## Summary of band gap and ionisation energy for films with (010) faces

Below are the band gap and ionisation energy of 12 films with (010) faces, as calculated using HSE03 in VASP 6.6.1. All structures were first relaxed at the r2SCAN level.

```
crystal         crystal structure    film  band gap (eV)  ionisation energy (eV)
YScN2(010)                   C2/m   9.9 Å            1.5                   3.554
Sc3AlN4(010)                 C2/m   4.6 Å            1.1                   3.909
Sc4AlN5(010)                 Immm   8.9 Å            1.2                   4.080
ScOF(010)                  P2_1/c   7.7 Å            3.3                   4.565
GaIn2Sb3(010)                Imm2   6.8 Å            0.5                   4.760
Al2InSb3(010)                Imm2  13.3 Å            1.0                   5.023
Ga2InAs3(010)                Imm2  18.7 Å            1.1                   5.155
HfGeN2O(010)                   Cc  12.3 Å            2.7                   5.414
AlGa2B3N6(010)                 Cm   4.3 Å            1.7                   5.523
Ga3AsN2(010)               Cmc2_1   8.9 Å            1.9                   5.586
SiGeSnN4(010)              P2_1/m   4.7 Å            0.8                   6.308
TiSiO4(010)                  Cmmm   6.3 Å            2.7                   8.650
```

No clear trend links band gap with ionisation energy across these crystals. The highest ionisation energy belongs to TiSiO4(010) (8.650 eV) and the lowest to YScN2(010) (3.554 eV). Splitting the table, the 4 crystals that contain scandium give a mean ionisation energy of 4.027 eV and the others 5.802 eV.